Crystals of space group Cm that contain sulfur: entropy at 298 K, Young's modulus and Debye temperature

Below you will find 6 crystals of space group Cm that contain sulfur, each with its entropy at 298 K, Young's modulus and Debye temperature. These numbers were calculated, not measured: the method is PET-OMAD-S, and the program is UPET.

```
crystal,entropy at 298 K (J/(K·mol of atoms)),Young's modulus (GPa),elastic Debye temperature (K)
Cd2TeS,43,39.35,177.0
Cd4Se3S,42,40.48,183.2
Cd2SeS,40,42.49,193.1
Na2In2Se3S,39,61.57,260.0
Na2In2SeS3,35,69.26,299.8
Zn3CdS4,31,74.43,307.3
```

In this table, the ranking by Young's modulus and the ranking by Debye temperature are identical, with no exceptions. Of all the crystals in the table, Zn3CdS4 has the highest Young's modulus, 74.43 GPa, and Cd2TeS has the lowest, 39.35 GPa.